Data on crystals of space group Imm2 that contain oxygen: formation energy, mean nearest-neighbour distance and band gap

The table lists the formation energy, mean nearest-neighbour distance and band gap of 12 crystals of space group Imm2 that contain oxygen, calculated with PBE in GPAW.

```
crystal,formation energy (eV/atom),mean nearest-neighbour distance (Å),band gap (eV)
Sr2PtS2O2,-1.401,2.2830,0.0
ScPb2BiO6,-1.597,2.1261,1.5
BaSrRu2O6,-1.740,2.1287,0.0
BaSrCuO3,-1.960,2.1871,0.0
SrAl2PbO6,-2.259,1.9943,0.3
ZrTiPb2O6,-2.375,2.0371,2.4
Ti2NbWO8,-2.579,1.9880,0.0
ScAl2InO6,-2.648,1.9464,2.3
ZrTi2NbO8,-2.981,1.9915,0.0
SrZrAl2O6,-2.998,1.9766,3.5
BaCaZr2O6,-3.260,2.1859,3.7
BaSrHf2O6,-3.308,2.2128,3.9
```

Where the formation energy is higher, the band gap is mostly smaller. ScPb2BiO6 and Ti2NbWO8 go against this tendency. The formation energy of ScPb2BiO6 is higher (-1.597 eV/atom against -2.579 eV/atom), yet its band gap is larger: 1.5 eV against 0.0 eV.

With PBE, calculated band gaps usually fall below measured values. Not all crystals listed here are known to be makeable, and calculations of this kind cannot show it. Some exist only on paper.